### Films with (100) faces: mean nearest-neighbour distance and surface energy

The table lists the mean nearest-neighbour distance and surface energy of 14 films with (100) faces, calculated with SevenNet-l3i5 in SevenNet 0.13.0.

| crystal | crystal structure | film | mean nearest-neighbour distance (Å) | surface energy (J/m²) |
|---|---|---|---|---|
| SrCoNiAs2(100) | I-4m2 | 6.0 Å | 2.46 | 0.7 |
| HfO2(100) | Pca2_1 | 7.8 Å | 2.00 | 1.1 |
| NaFeAs(100) | P4/nmm | 9.8 Å | 2.52 | 0.6 |
| FeTeS(100) | Pmn2_1 | 3.6 Å | 2.27 | 0.4 |
| BaCa2As2(100) | Cmc2_1 | 6.9 Å | 2.93 | 0.6 |
| GeSnO4(100) | Cmmm | 9.7 Å | 1.93 | 1.0 |
| Al3SbAs2(100) | I-4m2 | 6.3 Å | 2.51 | 0.6 |
| GaSb(100) | I-4m2 | 5.5 Å | 2.91 | 0.1 |
| AlGa2As2P(100) | Imm2 | 4.0 Å | 2.36 | 0.6 |
| NbVO5(100) | Pmn2_1 | 3.7 Å | 1.77 | 0.5 |
| AlGaO3(100) | C2/m | 11.8 Å | 1.86 | 0.6 |
| MgSiO3(100) | C2/m | 20.7 Å | 1.78 | 0.9 |
| SrFe2As2(100) | I4/mmm | 11.8 Å | 2.48 | 0.8 |
| CoGe(100) | C2/m | 17.4 Å | 2.38 | 1.6 |

The surface energy ranges from 0.1 J/m² for GaSb(100) to 1.6 J/m² for CoGe(100). The surface energy does not follow the mean nearest-neighbour distance in any clear way for these crystals.

The 3 crystals that contain gallium have a mean surface energy of 0.4 J/m², compared with 0.8 J/m² for the others. A similar mean nearest-neighbour distance does not guarantee a similar surface energy. AlGa2As2P(100) (2.36 Å) and CoGe(100) (2.38 Å) are close in mean nearest-neighbour distance, yet their surface energy is 0.6 J/m² and 1.6 J/m².